We have now calculated the band gap, electron affinity and ionisation energy for 7 films that contain lead, using HSE06 in VASP, and the results are collected in the table. The crystal structures were relaxed beforehand with PBE.

<table>
<tr><th>crystal</th><th>crystal structure</th><th>film</th><th>band gap (eV)</th><th>electron affinity (eV)</th><th>ionisation energy (eV)</th></tr>
<tr><td>HfAl2PbO6(11-20)</td><td>P-3m1</td><td>5.2 Å</td><td>3.12</td><td>2.384</td><td>5.5</td></tr>
<tr><td>Pb5TeS4(010)</td><td>C2/m</td><td>8.6 Å</td><td>1.89</td><td>3.259</td><td>5.1</td></tr>
<tr><td>Pb2SeS(11-20)</td><td>R-3m</td><td>4.3 Å</td><td>2.32</td><td>2.968</td><td>5.3</td></tr>
<tr><td>SnPbTeS(11-20)</td><td>R3m</td><td>8.8 Å</td><td>1.45</td><td>3.443</td><td>4.9</td></tr>
<tr><td>Pb5Te2Se3(100)</td><td>C2/m</td><td>6.5 Å</td><td>0.81</td><td>4.114</td><td>4.9</td></tr>
<tr><td>Pb5Te4Se(100)</td><td>C2/m</td><td>19.8 Å</td><td>1.23</td><td>3.933</td><td>5.2</td></tr>
<tr><td>HfPbS3(010)</td><td>Pnma</td><td>7.6 Å</td><td>2.72</td><td>4.114</td><td>6.8</td></tr>
</table>

On the whole, the band gap follows the ionisation energy upward, although some crystals may not fit the trend. Compare Pb5Te4Se(100) with Pb5TeS4(010). The ionisation energy is higher for Pb5Te4Se(100) (5.2 eV against 5.1 eV), but the band gap of Pb5Te4Se(100) is smaller (1.23 eV against 1.89 eV). The band gap is largest for HfAl2PbO6(11-20) and smallest for Pb5Te2Se3(100), with values of 3.12 eV and 0.81 eV.